Here are the effective hole mass, formation energy, band gap and effective electron mass of 6 crystals of space group P-3m1 that contain oxygen, as obtained from PBEsol calculations with VASP 6.6.1. Band gaps from PBEsol usually fall short of the measured ones.

```
crystal       hole mass (mₑ)  formation energy (eV/atom)  band gap (eV)  electron mass (mₑ)
AlGaIn2O6                2.7                      -2.101           1.68                0.26
LuAlO3                   1.0                      -3.094           3.12                0.36
AlBiO3                   1.4                      -1.743           1.37                0.37
Ba5Ta2Nb2O15             1.4                      -3.082           3.10                0.80
ZrHf2O6                  0.7                      -3.587           3.52                0.93
Hf2TiO6                  0.7                      -3.369           1.87                1.82
```

The effective electron mass and the effective hole mass tend to move in opposite directions in this table. An exception to this is Ba5Ta2Nb2O15 compared with LuAlO3. Its effective electron mass is larger (0.80 mₑ against 0.36 mₑ), and still its effective hole mass (1.4 mₑ) is larger than that of LuAlO3 (1.0 mₑ). Of all entries, Hf2TiO6 has the largest effective electron mass (1.82 mₑ), while the effective electron mass of AlGaIn2O6 is smallest (0.26 mₑ). For the 3 crystals that contain aluminium, the mean effective electron mass comes to 0.33 mₑ, compared with 1.18 mₑ for all other entries.